## Density of states near the Fermi level and degree of spin polarisation near the Fermi level for a set of crystals that contain oxygen

For 7 crystals that contain oxygen, density of states near the Fermi level and degree of spin polarisation near the Fermi level were computed with GPAW 26.7.0 at the PBE level and are collected below. Crystal structures were relaxed beforehand with LDA.

```
crystal    structure  DOS within 0.2 eV of the Fermi level (states/eV per atom)  degree of spin polarisation (%)
CoGeBi2O6         R3                                                       0.59                              100
TiMn2AuO4       Pmmm                                                       0.21                               67
Mn2FeAuO4       Pmmm                                                       0.75                               45
CaRu2PbO6      I-42m                                                       0.73                               20
TiNbO4         P-4m2                                                       0.70                               87
SrCaRu2O6       Imm2                                                       0.62                               10
FeCoPb2O6      Fm-3m                                                       0.59                               10
```

In this set, density of states near the Fermi level and degree of spin polarisation near the Fermi level appear unrelated.